### Lattice parameters a calculated for crystals of the ReO3 type

This table reports the lattice parameters a of 12 crystals of the ReO3 type, calculated with PBE using VASP 6.6.1. No calculation is involved in the mean atomic mass, which follows from the composition given by the formula.

```
crystal  mean atomic mass (u)  a (Å)
ZnBi3                   173.1   5.49
Sm3Ta                   158.0   5.67
Hf3Cu                   149.8   4.91
GaSb3                   108.8   5.47
Te3O                     99.7   4.83
TeSe3                    91.1   5.38
TiSe3                    71.2   4.98
Ga3B                     55.0   4.32
SbS3                     54.5   5.07
TaC3                     54.2   4.19
MoH3                     24.7   3.53
B3N                      11.6   3.24
```

Across the table, the lattice parameter a ranges from 3.24 Å for B3N to 5.67 Å for Sm3Ta. Crystals with a higher mean atomic mass tend to have a larger lattice parameter a as well. One deviation concerns Hf3Cu and TeSe3, where the mean atomic mass is higher for Hf3Cu (149.8 u, compared with 91.1 u for TeSe3) but the lattice parameter a of Hf3Cu (4.91 Å) is smaller than that of TeSe3 (5.38 Å). Another exception concerns Te3O and SbS3: Te3O has the higher mean atomic mass of the two (99.7 u versus 54.5 u), yet its lattice parameter a (4.83 Å) is smaller than that of SbS3 (5.07 Å).